# Films that contain selenium, computed electron affinity, ionisation energy and minimum direct gap

Calculated electron affinity, ionisation energy and minimum direct gap for 13 films that contain selenium follow. Method: LDA, program: VASP. These calculations start from structures relaxed with r2SCAN.

| crystal | crystal structure | film | electron affinity (eV) | ionisation energy (eV) | minimum direct gap (eV) |
|---|---|---|---|---|---|
| Cd3SeS2(010) | Imm2 | 12.6 Å | 4.883 | 5.987 | 1.104 |
| InAgSe2(110) | I-42d | 6.4 Å | 4.585 | 5.891 | 1.306 |
| In2CuAsSe2(100) | I-4m2 | 4.2 Å | 4.556 | 5.026 | 0.470 |
| MgCdSe2(11-20) | R-3m | 3.9 Å | 4.402 | 5.584 | 1.183 |
| Ge2TeSe(010) | Cm | 10.1 Å | 4.372 | 5.138 | 0.946 |
| Zn4TeSe2S(100) | I-42m | 14.2 Å | 4.293 | 4.970 | 0.805 |
| Zn2CdSe3(11-20) | P3m1 | 6.1 Å | 4.291 | 5.902 | 1.611 |
| InCuSe2(110) | I-42d | 4.1 Å | 4.286 | 5.623 | 1.337 |
| TlAgSe(010) | Pnma | 11.5 Å | 4.143 | 5.064 | 1.011 |
| ZnCd2Te2Se(010) | Imm2 | 4.4 Å | 4.055 | 5.454 | 1.399 |
| CdHgTeSe(11-20) | P3m1 | 4.6 Å | 4.052 | 5.740 | 1.688 |
| BeSe(110) | zinc blende | 20.1 Å | 3.920 | 6.089 | 2.650 |
| ThSeO(100) | P4/nmm | 6.0 Å | 3.112 | 4.972 | 1.861 |

- In most pairs of crystals, the one with the larger electron affinity has the smaller minimum direct gap.
- The tendency does not hold for InAgSe2(110) and Zn4TeSe2S(100). Despite a larger electron affinity (4.585 eV against 4.293 eV), InAgSe2(110) has a larger minimum direct gap, 1.306 eV against 0.805 eV.
- Of all entries, Cd3SeS2(010) shows the largest electron affinity (4.883 eV) and ThSeO(100) the smallest (3.112 eV).